This table holds calculated volumes per atom for 13 crystals that contain tin. The method was rev-vdW-DF2, and the program was Quantum ESPRESSO. The mean atomic mass is not a calculated result. It follows from the formula.

| crystal | structure | mean atomic mass (u) | volume per atom (Å³) |
|---|---|---|---|
| ZrSn2S6 | C2/m | 57.89 | 23.110 |
| SnBiSbTe4 | C2/m | 137.12 | 33.339 |
| SnS2 | P6_3/mmc | 60.94 | 22.477 |
| TaGeSnC | P3m1 | 96.08 | 19.620 |
| ZnSn2F6 | Immm | 46.31 | 15.085 |
| ZrSn2Se3S3 | P3m1 | 73.53 | 24.453 |
| SnS | rock salt | 75.38 | 24.533 |
| SnS | R3m | 75.38 | 24.517 |
| SnSe2 | P6_3mc | 92.22 | 26.333 |
| GeSn3Se4 | Pm | 93.08 | 26.364 |
| ZnSnO3 | R3m | 46.42 | 12.088 |
| CdSnP2S6 | R-3 | 48.54 | 23.172 |
| SnTeSe | P-3m1 | 108.43 | 27.891 |

Top of the range in volume per atom: SnBiSbTe4, 33.339 Å³. Bottom: ZnSnO3, 12.088 Å³. In most cases, where the volume per atom is larger, the mean atomic mass is higher. The trend fails for ZrSn2Se3S3 against TaGeSnC. Volume per atom: 24.453 Å³ and 19.620 Å³. Mean atomic mass: 73.53 u and 96.08 u. The mean atomic mass of ZrSn2Se3S3 is lower despite the larger volume per atom.